## Computed minimum direct gap, formation energy and mean nearest-neighbour distance of selected crystals that contain selenium

Here we collect calculated minimum direct gap, formation energy and mean nearest-neighbour distance for 12 crystals that contain selenium. The calculations used rev-vdW-DF2 and were run in VASP 6.6.1.

| crystal | minimum direct gap (eV) | formation energy (eV/atom) | mean nearest-neighbour distance (Å) |
|---|---|---|---|
| W4Te7Se (P3m1) | 0.7 | -0.1021 | 2.7071 |
| HgSe (Pnma) | 1.0 | -0.1034 | 2.5475 |
| GeSe (R3m) | 0.4 | -0.2603 | 2.6743 |
| WTeSe (R3m) | 1.4 | -0.2719 | 2.6165 |
| GeBi3SbSe7 (P3m1) | 0.2 | -0.3385 | 2.8750 |
| ZnSnSe2 (R3m) | 0.8 | -0.4217 | 2.5763 |
| Pt2SeS3 (P3m1) | 0.8 | -0.4358 | 2.4277 |
| CdSe (zinc blende) | 0.4 | -0.5618 | 2.6645 |
| Pb2SeS (Pmn2_1) | 0.3 | -0.6077 | 2.9867 |
| Mo4TeSe3S4 (Pm) | 1.1 | -0.7888 | 2.4694 |
| MgAl2Se4 (R-3m) | 1.0 | -0.9878 | 2.4119 |
| HfSeS (Pm) | 0.4 | -1.5367 | 2.5836 |

The mean nearest-neighbour distance and the minimum direct gap tend to move in opposite directions here: a larger mean nearest-neighbour distance usually comes with a smaller minimum direct gap. WTeSe and Pt2SeS3 go against this trend. WTeSe has the larger mean nearest-neighbour distance of the two (2.6165 Å against 2.4277 Å), yet its minimum direct gap (1.4 eV) is larger than that of Pt2SeS3 (0.8 eV).

The minimum direct gap is largest for WTeSe (1.4 eV) and smallest for GeBi3SbSe7 (0.2 eV). The 3 crystals that contain tellurium have a mean minimum direct gap of 1.1 eV, compared with 0.6 eV for the others.